Here we consider 10 crystals of three elements and report their effective hole mass and minimum direct gap, which were calculated at the rVV10 level with Quantum ESPRESSO. The structures used here had previously been relaxed with PBEsol.

| crystal | structure | hole mass (mₑ) | minimum direct gap (eV) |
|---|---|---|---|
| LaYO3 | P-3m1 | 8.57 | 3.86 |
| SrWO4 | I4_1/a | 2.43 | 4.53 |
| Cd2As2O7 | C2/m | 1.59 | 2.00 |
| YNbO4 | P-4m2 | 1.40 | 2.15 |
| KBrO3 | R3m | 1.38 | 3.56 |
| Mg2As2O7 | C2/m | 1.35 | 3.21 |
| KLaS2 | R-3m | 0.77 | 2.76 |
| HfTiO4 | R-3m | 0.66 | 1.86 |
| Be4Te3Se | P-4m2 | 0.30 | 1.79 |
| GaIn2P3 | I-4m2 | 0.14 | 0.74 |

On the whole, the effective hole mass is larger where the minimum direct gap is larger, although the trend is not strict. An example of an exception is provided by Mg2As2O7 and Cd2As2O7. The minimum direct gap is larger for Mg2As2O7 (3.21 eV) than for Cd2As2O7 (2.00 eV), but the effective hole mass is smaller for Mg2As2O7, at 1.35 mₑ against 1.59 mₑ.